Listed here are 11 crystals of four elements with their extinction coefficient at 193 nm and refractive index at 193 nm. The values were calculated with r2SCAN, using VASP. Before these calculations, the structures were relaxed with PBEsol. The column of mean atomic mass is fixed by the formula of each crystal and is not a computed result.

```
crystal     structure  extinction coefficient at 193 nm  mean atomic mass (u)  refractive index at 193 nm
Ge4TeSeS2          Pm                               2.0                 70.15                        1.36
Cu2HgSnTe4        I-4                               2.1                119.60                        1.52
ZrZnCu2Se4      I-42m                               1.5                 74.95                        1.64
ZrZnAg2Se4      I-42m                               1.3                 86.03                        1.91
K3NaH4S4           P1                               0.5                 22.71                        1.97
Cu2HgSnSe4        I-4                               1.7                 95.28                        2.07
KNa3H4S4           P1                               0.6                 20.03                        2.15
Cu2HgSnS4         I-4                               1.5                 71.83                        2.18
Lu2NbVO8           C2                               1.0                 51.81                        2.30
LaLu2YO6       Pmn2_1                               0.7                 67.38                        2.65
LaLu4Y3O12         Pm                               0.8                 64.87                        2.71
```

On the whole, the mean atomic mass is higher where the extinction coefficient at 193 nm is higher. Compared with ZrZnAg2Se4, Ge4TeSeS2 has the higher extinction coefficient at 193 nm (2.0 against 1.3) and yet the lower mean atomic mass (70.15 u against 86.03 u). Averaged over the 3 crystals that contain tin, the extinction coefficient at 193 nm is 1.8. The remaining crystals average 1.1.